Calculated distance to the site's neighbours, change in volume per atom and density of states near the Fermi level for point defects in crystals that contain tin

Using VASP with SCAN, I calculated the distance to the site's neighbours, change in volume per atom and density of states near the Fermi level of 7 point defects in crystals that contain tin, as listed below.

```
crystal   crystal structure                      defect  mean distance to neighbours (Å)  change in volume (%)  DOS within 0.4 eV of the Fermi level (states/eV per atom)
Sn                  diamond                    12.5% Fe                           2.6296                 -6.30                                                      0.424
GeSn            zinc blende                      25% Al                           2.5113                 -4.56                                                      0.286
Sn4As3                 R-3m                     16.7% P                           2.8011                 -1.03                                                      0.299
LiPt2Sn            P6_3/mmc  Zn-doped, cell of 32 atoms                           3.0227                  0.12                                                      0.411
In2Ag9Sn              P-3m1                      25% Hg                           2.9569                  0.13                                                      0.284
Mg2Sn          antifluorite  Bi-doped, cell of 24 atoms                           3.0261                  1.22                                                      0.135
Ag2AuSn                P3m1                      25% Cd                           3.1594                  3.88                                                      0.313
```

Crystals with a larger distance to the site's neighbours mostly had a larger change in volume per atom as well. One exception was Sn with 12.5% Fe: its distance to the site's neighbours was larger than that of GeSn with 25% Al (2.6296 Å against 2.5113 Å), yet its change in volume per atom was smaller (-6.30 % against -4.56 %). The smallest distance to the site's neighbours belonged to GeSn with 25% Al (2.5113 Å) and the largest distance to the site's neighbours to Ag2AuSn with 25% Cd (3.1594 Å).